## Crystals that contain lithium: effective electron mass and band gap

The table contains 11 crystals that contain lithium together with their effective electron mass and band gap, which were calculated with PBE in CP2K. Before these calculations, all structures had been relaxed with PBEsol. The mean atomic mass followed from the formula and was therefore not one of the calculated results.

```
crystal	structure	mean atomic mass (u)	electron mass (mₑ)	band gap (eV)
LiHf2InO6	Pmm2	57.5	0.553	2.20
Li2BiAsO6	R3	39.4	0.475	1.77
Li2TaNbO6	P4/mmm	38.4	0.404	1.56
Li2TaNbO6	C2	38.4	1.706	3.82
Li4Hf2SiGeO10	P-4m2	35.9	0.680	4.91
Li2BiPO6	R3	35.0	0.553	1.61
LiNbSO2	Cc	32.8	0.595	0.72
Na3LiS4	P-3m1	25.5	0.601	1.27
NaLiCl2	P4/mmm	25.2	0.431	5.63
K2Li8NbSbO10	P1	23.1	0.864	3.66
NaLiSi4N6	Cm	18.9	0.467	4.67
```

NaLiCl2 came out with the largest band gap, 5.63 eV, and LiNbSO2 with the smallest band gap, 0.72 eV. I looked for a link between mean atomic mass and band gap but found none that was clear in these data.